Electron affinity and minimum direct gap across films that contain oxygen

The table below lists the electron affinity and minimum direct gap of 11 films that contain oxygen, all calculated with RPBE in GPAW 26.7.0. Before these calculations, the structures had been relaxed with PBEsol.

| crystal | crystal structure | film | electron affinity (eV) | minimum direct gap (eV) |
|---|---|---|---|---|
| Li2GeO3(110) | Cmc2_1 | 14.3 Å | 2.062 | 3.53 |
| Ti2SeO3(001) | – | 9 Å, Se at the surface | 4.891 | 1.84 |
| HfTiO4(010) | P2_12_12 | 7.6 Å | 3.773 | 2.58 |
| GeSnO4(100) | Cmmm | 6.5 Å | 6.702 | 1.19 |
| TaNO(100) | C2/m | 18.6 Å | 4.633 | 2.17 |
| LiTaO3(11-20) | R3c | 10.3 Å | 3.251 | 3.36 |
| SiO2(100) | Pna2_1 | 10.2 Å | 4.340 | 2.45 |
| HfO2(001) | rutile | 8.0 Å | 1.869 | 3.19 |
| TiO2(001) | – | 9 Å, O at the surface | 3.847 | 2.75 |
| TiGeO4(010) | Cmmm | 12.9 Å | 6.170 | 1.45 |
| ZrSO(001) | P2_13 | 8.5 Å | 2.814 | 2.16 |

Crystals with a larger minimum direct gap mostly have a smaller electron affinity, though not in every case. Compare TiO2(001) and ZrSO(001): TiO2(001) has a minimum direct gap of 2.75 eV and ZrSO(001) one of 2.16 eV, so TiO2(001) has the larger minimum direct gap. Its electron affinity is larger, though: 3.847 eV for TiO2(001), 2.814 eV for ZrSO(001). The largest minimum direct gap belongs to Li2GeO3(110) (3.53 eV), the smallest to GeSnO4(100) (1.19 eV).